Here we report calculated volume per atom, shear modulus and Poisson's ratio for 10 crystals of space group F-43m. All values come from PBE calculations run in VASP.

```
crystal,volume per atom (Å³),shear modulus (GPa),Poisson's ratio
Li2CdPt,16.289,11,0.420
TiAlWMo,15.745,41,0.401
AlNiWMo,14.438,47,0.395
SiGeO4,19.203,41,0.355
Li2PtSb,16.045,29,0.336
MgGa4CdO8,11.420,62,0.326
CsRbSnI6,47.556,3,0.299
CsRbSnBr6,38.255,4,0.284
KNaNbSbO6,12.719,110,0.231
BaSnSO6,12.690,86,0.205
```

Broadly, where the volume per atom is larger, the shear modulus is lower. One exception is given by KNaNbSbO6 and MgGa4CdO8: the volume per atom is larger for KNaNbSbO6 (12.719 Å³) than for MgGa4CdO8 (11.420 Å³), while the shear modulus is higher for KNaNbSbO6 (110 GPa) than for MgGa4CdO8 (62 GPa). The 4 crystals that contain oxygen have a mean shear modulus of 75 GPa, compared with 22 GPa for the rest. At the top end of the shear modulus values sits KNaNbSbO6 with 110 GPa. At the bottom end is CsRbSnI6 with 3 GPa. Calculations of this kind do not tell us whether all of these crystals can be made, and some of them exist only on paper.